For 10 point defects in crystals that contain tellurium, the outward shift of the neighbours, maximum gap near the Fermi level, maximum shift of a host atom and defect formation energy given here were computed with r2SCAN+D4, using the unnamed code.

```
crystal	crystal structure	defect	mean outward shift of neighbours (Å)	max. gap near the Fermi level (eV)	max. shift of a host atom (Å)	defect formation energy (eV)
In4TeSe2S	P3m1	Se-on-S antisite (site 1 of 2), cell of 48 atoms	0.055	0.649	0.058	0.09
Zn3CdTe2SeS	Cm	Se-on-Te antisite, cell of 32 atoms	-0.133	1.218	0.146	-0.59
MgZnCdTe3	P3m1	Zn-on-Cd antisite, cell of 24 atoms	-0.139	1.631	0.152	-0.01
GaIn3TeSe3	P3m1	In-on-Ga antisite, cell of 32 atoms	0.126	0.856	0.213	0.05
AgInTe2	P-4m2	Ag vacancy, cell of 31 atoms	-0.228	0.446	0.238	0.53
SiBiTe3	–	Si-on-Bi antisite, sheet, cell of 30 atoms	-0.262	0.884	0.262	1.53
BiSb3Te4S2	R3m	Bi-on-Te antisite (site 3 of 4), cell of 30 atoms	-0.037	0.919	0.270	1.07
In4Te2SeS	P3m1	Te vacancy (site 1 of 2), cell of 31 atoms	-0.332	0.507	0.347	2.11
Zn7Te4S3	Imm2	S vacancy (site 2 of 2), cell of 27 atoms	-0.037	1.178	0.576	3.84
Zn4Cd2Te3S3	Cm	Te vacancy (site 1 of 3), cell of 35 atoms	-0.098	1.524	1.198	2.86
```

At 3.84 eV, the defect formation energy of the S vacancy in Zn7Te4S3 is the highest listed, whereas that of the Se-on-Te antisite in Zn3CdTe2SeS, at -0.59 eV, is the lowest. On the whole, the maximum shift of a host atom follows the defect formation energy. Where the defect formation energy is higher, the maximum shift of a host atom is usually larger too. Among the crystals that break the pattern are the Se-on-S antisite in In4TeSe2S and the Zn-on-Cd antisite in MgZnCdTe3, where a higher defect formation energy for the Se-on-S antisite in In4TeSe2S (0.09 eV against -0.01 eV) goes with a smaller maximum shift of a host atom (0.058 Å against 0.152 Å). The 4 crystals that contain selenium have a mean defect formation energy of 0.41 eV, while the remaining ones average 1.64 eV.